# A table of elastic constant C11, minimum optical phonon frequency and density for crystals of space group P4/mmm

Using UPET 0.3.1 with PET-MAD-S 1.6, I calculated the elastic constant C11, minimum optical phonon frequency and density of 16 crystals of space group P4/mmm, and these are the values.

| crystal | C11 (GPa) | min. optical phonon at Γ (cm⁻¹) | density (g/cm³) |
|---|---|---|---|
| TaNbN2 | 373.00 | -313.69 | 11.7 |
| Cs2LiLaCl6 | 34.52 | -167.26 | 3.3 |
| CsAgClF | 19.23 | -147.90 | 4.1 |
| CdSnTeS | 75.00 | -132.54 | 6.1 |
| ReWS6 | 290.75 | -126.49 | 4.7 |
| HfWCN | 485.93 | -105.66 | 14.6 |
| Ag2BrF | 54.29 | -61.47 | 6.6 |
| NbAu3 | 208.17 | 50.25 | 16.0 |
| RbWAs2F | 236.28 | 56.73 | 6.8 |
| Al4Cu3Pt | 120.39 | 76.60 | 7.6 |
| TaVRu2 | 351.65 | 80.25 | 12.3 |
| Hf3TiC4 | 452.11 | 102.04 | 10.9 |
| RbN3 | 28.97 | 102.56 | 2.7 |
| TiRu2Mo | 306.93 | 113.83 | 9.8 |
| Nb2RuMo | 349.01 | 118.42 | 9.7 |
| TiAl | 217.35 | 293.93 | 3.9 |

Of all entries, HfWCN shows the highest elastic constant C11, at 485.93 GPa, while the lowest elastic constant C11 belongs to CsAgClF, at 19.23 GPa. Crystals with a higher elastic constant C11 mostly have a higher density as well. One exception is Nb2RuMo: its elastic constant C11 is higher than that of NbAu3 (349.01 GPa against 208.17 GPa), yet its density is lower (9.7 g/cm³ against 16.0 g/cm³). Split by whether they contain fluorine, the crystals give mean elastic constants C11 of 103.27 GPa (the 3 that do) and 253.37 GPa (the rest). In the table, a negative phonon frequency stands for an imaginary one. Where one appears, the structure is not stable in this form.